# Table of transverse speed of sound, minimum optical phonon frequency and longitudinal speed of sound for crystals of space group P-4m2

10 crystals of space group P-4m2 with their transverse speed of sound, minimum optical phonon frequency and longitudinal speed of sound, calculated with PET-OMat-S in UPET.

```
crystal     transverse speed of sound (km/s)  min. optical phonon at Γ (cm⁻¹)  longitudinal speed of sound (km/s)
MnCoNi3Pd3                             2.664                              106                                5.03
Li2VS2                                 2.559                              160                                4.87
FeNi3PdPt3                             2.325                               88                                4.55
NbFeN2                                 1.966                              142                                4.40
Ga2SbAs                                2.514                               65                                4.28
Cu3Ag3N2                               1.876                               23                                4.24
Li2VSe2                                1.792                               99                                3.57
AlAgTe2                                1.750                               42                                3.52
Ge2SnPb                                1.907                               35                                3.39
Li2VTe2                                1.498                               64                                3.02
```

Minimum optical phonon frequency and longitudinal speed of sound tend to rise together in this table. An exception is Li2VTe2: its minimum optical phonon frequency is higher than that of Cu3Ag3N2 (64 cm⁻¹ against 23 cm⁻¹), yet its longitudinal speed of sound is lower (3.02 km/s against 4.24 km/s). Li2VS2 160 cm⁻¹, Li2VSe2 99 cm⁻¹, Li2VTe2 64 cm⁻¹: only one element changes, down a group, and minimum optical phonon frequency decreases each time. Despite close minimum optical phonon frequency values of 65 cm⁻¹ and 64 cm⁻¹, Ga2SbAs and Li2VTe2 differ clearly in longitudinal speed of sound: 4.28 km/s and 3.02 km/s.